This entry gives elastic constant C44, band gap, bulk modulus and density for 13 crystals that contain oxygen. The values come from PBE calculations in CP2K.

```
crystal           structure  C44 (GPa)  band gap (eV)  bulk modulus (GPa)  density (g/cm³)
AlBO3                  R-3c     104.07          5.802               198.4            3.480
BaMoO3     cubic perovskite      89.21          0.000               175.2            6.836
OsO3              ReO3 type      68.91          0.000               235.2            7.505
Ti2AlCuO6                R3      65.62          1.037               187.6            4.652
ScInO3                  R3c      65.54          2.582               159.4            5.446
LuGaIn2O6             P-6m2      62.00          1.249               148.5            7.079
NiO               rock salt      61.26          0.000               182.7            6.513
CaAs2O6               P-31m      43.84          2.902               108.9            4.326
CdAs2O6               P-31m      34.09          1.553               122.3            5.601
ZnCdO2                  R3m      18.74          0.000               102.5            5.939
LuTaO4             I4_1/amd      16.97          4.295               134.9            8.113
CdO                P4_2/mnm      15.68          0.000                81.7            5.922
WPbO4              I4_1/amd      15.61          3.806                60.6            7.041
```

The highest elastic constant C44 is that of AlBO3, at 104.07 GPa. The lowest elastic constant C44 is that of WPbO4, at 15.61 GPa. Bulk modulus and elastic constant C44 tend to rise together. Where the bulk modulus is higher, the elastic constant C44 is mostly higher. Compare Ti2AlCuO6 with BaMoO3. Ti2AlCuO6 has the higher bulk modulus (187.6 GPa against 175.2 GPa), but its elastic constant C44 is lower (65.62 GPa against 89.21 GPa). A further case runs against the trend. NiO has a higher bulk modulus than ScInO3 (182.7 GPa and 159.4 GPa). Even so, the elastic constant C44 of NiO is lower than that of ScInO3 (61.26 GPa and 65.54 GPa). Mean elastic constant C44: 22.84 GPa for the 3 crystals that contain cadmium, 59.30 GPa for the rest.